This entry covers 10 crystals that contain chromium. Their maximum atomic spin moment and formation energy were calculated with r2SCAN, using VASP.

```json
[
  {"crystal": "TaNb2Cr3N6", "structure": "P31m", "max. spin moment of an atom (μB)": 2.236, "formation energy (eV/atom)": -0.750},
  {"crystal": "Cr5Te8", "structure": "C2/m", "max. spin moment of an atom (μB)": 3.416, "formation energy (eV/atom)": -0.447},
  {"crystal": "CrIn2TeO8", "structure": "Cmmm", "max. spin moment of an atom (μB)": 2.130, "formation energy (eV/atom)": -1.670},
  {"crystal": "Zr4CrN5", "structure": "I4/m", "max. spin moment of an atom (μB)": 3.051, "formation energy (eV/atom)": -1.711},
  {"crystal": "Cr3NiPb4", "structure": "P-3m1", "max. spin moment of an atom (μB)": 3.836, "formation energy (eV/atom)": 0.321},
  {"crystal": "ZrCr2MoN4", "structure": "P3m1", "max. spin moment of an atom (μB)": 2.765, "formation energy (eV/atom)": -0.802},
  {"crystal": "Cr2FeS4", "structure": "spinel", "max. spin moment of an atom (μB)": 3.356, "formation energy (eV/atom)": -0.926},
  {"crystal": "LiCr3O8", "structure": "Pnnm", "max. spin moment of an atom (μB)": 2.722, "formation energy (eV/atom)": -1.958},
  {"crystal": "TiNbCr2O8", "structure": "Cmmm", "max. spin moment of an atom (μB)": 2.528, "formation energy (eV/atom)": -2.727},
  {"crystal": "CrGe2S3", "structure": "Immm", "max. spin moment of an atom (μB)": 3.777, "formation energy (eV/atom)": -0.357}
]
```

Cr3NiPb4 has the highest formation energy in the table, at 0.321 eV/atom. TiNbCr2O8 has the lowest, at -2.727 eV/atom. Sorting by formation energy roughly sorts by maximum atomic spin moment in the same direction. The match is not exact. TaNb2Cr3N6 has a higher formation energy than Zr4CrN5, at -0.750 eV/atom against -1.711 eV/atom. Yet its maximum atomic spin moment is smaller, at 2.236 μB against 3.051 μB.